Data memo: volume per atom and basal-plane Drude plasma energy of crystals that contain vanadium

Calculations with r2SCAN in the unnamed code gave the volume per atom and basal-plane Drude plasma energy shown below for 13 crystals that contain vanadium. The mean atomic mass is given for reference. It comes from the formula, not from the calculations.

```
crystal          volume per atom (Å³)  basal-plane Drude plasma energy (eV)  mean atomic mass (u)
NbVSi (P3m1)                   16.005                                 5.275                    57
TaV (P4/mmm)                   15.776                                 7.251                   116
TaVSi (P4/nmm)                 15.453                                 4.480                    87
TaVGe (P4/nmm)                 15.155                                 4.065                   102
VWGe4 (P4/mmm)                 14.755                                 4.057                    88
V2Al (I4/mmm)                  14.019                                 4.828                    43
VSiGe (P4/nmm)                 13.527                                 4.971                    51
NbVB (P3m1)                    13.073                                 4.897                    52
VWC2 (P-4m2)                   12.089                                 4.872                    65
HfNbVN3 (I4mm)                 10.574                                 7.810                    61
ZrV2C3 (I4/mmm)                10.430                                 4.788                    38
VW2N3 (R32)                     9.642                                 6.093                    77
VMoN2 (P-6m2)                   9.305                                 5.208                    44
```

The basal-plane Drude plasma energy ranges from 4.057 eV for VWGe4 to 7.810 eV for HfNbVN3. The data give no clear link between the volume per atom and the basal-plane Drude plasma energy. With a volume per atom of 10.574 Å³ for HfNbVN3 and 10.430 Å³ for ZrV2C3, the two are almost equal in volume per atom. Their basal-plane Drude plasma energy, at 7.810 eV and 4.788 eV, is not.